Calculated formation energy, c-axis phonon-limited electron mobility at 300 K and density of crystals of space group P3m1

We calculated the formation energy, c-axis phonon-limited electron mobility at 300 K and density for 13 crystals of space group P3m1 with r2SCAN in VASP. The results are given in the table. Mobilities combine HSE06 bands (VASP) with GGA electron–phonon couplings (Quantum ESPRESSO).

\begin{tabular}{lrrr}
\hline
crystal & formation energy (eV/atom) & c-axis phonon-limited electron mobility at 300 K (cm²/(V s)) & density (g/cm³) \\
\hline
AlGaTlP3 & -0.320 & 1877.93 & 4.8 \\
Al2BAs3 & -0.247 & 662.86 & 4.0 \\
MgZnTe2 & -0.788 & 539.15 & 4.6 \\
Al2BP3 & -0.403 & 511.95 & 2.5 \\
Zn2BeSeS2 & -0.944 & 459.82 & 4.1 \\
AlB2N3 & -1.119 & 459.78 & 3.4 \\
AlGa2P3 & -0.596 & 327.46 & 3.5 \\
Sc2AlInN4 & -1.330 & 228.97 & 4.4 \\
Y2AlGaN4 & -1.268 & 196.07 & 4.7 \\
ZnBeTe2 & -0.482 & 96.00 & 5.3 \\
YAgSe2 & -1.426 & 17.42 & 5.6 \\
YAgTe2 & -1.090 & 16.21 & 5.9 \\
ZrZnN2 & -1.168 & 1.75 & 6.2 \\
\hline
\end{tabular}

On the whole, the c-axis phonon-limited electron mobility at 300 K was higher where the formation energy was higher. For ZnBeTe2 compared with AlB2N3, the tendency was reversed. The formation energy was -0.482 eV/atom against -1.119 eV/atom, while the c-axis phonon-limited electron mobility at 300 K was 96.00 cm²/(V s) against 459.78 cm²/(V s), so ZnBeTe2 had the higher formation energy and still the lower c-axis phonon-limited electron mobility at 300 K. At one end of the range stood AlGaTlP3, with a c-axis phonon-limited electron mobility at 300 K of 1877.93 cm²/(V s), the highest c-axis phonon-limited electron mobility at 300 K in the table. At the other end stood ZrZnN2, with 1.75 cm²/(V s). The 3 crystals that contain phosphorus had a mean c-axis phonon-limited electron mobility at 300 K of 905.78 cm²/(V s), against 267.80 cm²/(V s) for the rest.